# Films that contain magnesium: minimum direct gap, ionisation energy and electron affinity

For 15 films that contain magnesium, minimum direct gap, ionisation energy and electron affinity were calculated with WC, using GPAW 26.7.0. The crystal structures were relaxed beforehand with r2SCAN.

| crystal | crystal structure | film | minimum direct gap (eV) | ionisation energy (eV) | electron affinity (eV) |
|---|---|---|---|---|---|
| MgGeO3(001) | Pnma | 7.4 Å | 1.9 | 6.681 | 4.81 |
| MgS(10-10) | wurtzite | 13.9 Å | 3.1 | 6.405 | 3.34 |
| MgZnSeS(11-20) | P3m1 | 10.0 Å | 2.4 | 6.037 | 3.62 |
| MgHg2S3(11-20) | P3m1 | 8.2 Å | 1.4 | 5.898 | 4.54 |
| MgBeHgS3(11-20) | P3m1 | 5.8 Å | 2.1 | 5.861 | 3.78 |
| MgHgTeSe(11-20) | R3m | 4.4 Å | 2.1 | 5.658 | 3.57 |
| Mg3Zn2CdTe6(10-10) | P31m | 20.1 Å | 1.7 | 5.511 | 3.86 |
| MgZn2Te3(100) | Imm2 | 10.9 Å | 1.9 | 5.371 | 3.45 |
| MgHg2Te3(100) | I-4m2 | 4.6 Å | 1.6 | 5.260 | 3.63 |
| MgZnO2(010) | Pmc2_1 | 16.8 Å | 1.7 | 5.053 | 3.39 |
| MgS2(11-20) | R-3m | 9.8 Å | 1.2 | 4.962 | 3.93 |
| MgPbSe2(11-20) | R-3m | 6.1 Å | 0.2 | 4.441 | 4.26 |
| Mg2Si(110) | antifluorite | 11.2 Å | 0.4 | 3.934 | 3.74 |
| Mg2Ge(111) | antifluorite | 11.0 Å | 0.7 | 3.255 | 2.83 |
| BaMgSi(100) | P4/nmm | 4.6 Å | 0.6 | 1.988 | 1.58 |

The minimum direct gap and the ionisation energy tend to rise together: a larger minimum direct gap mostly comes with a higher ionisation energy. The trend fails for MgZn2Te3(100) against MgHg2S3(11-20). Minimum direct gap: 1.9 eV and 1.4 eV. Ionisation energy: 5.371 eV and 5.898 eV. So MgZn2Te3(100) has the larger minimum direct gap, yet its ionisation energy is lower. Of all crystals here, MgS(10-10) has the largest minimum direct gap and MgPbSe2(11-20) the smallest.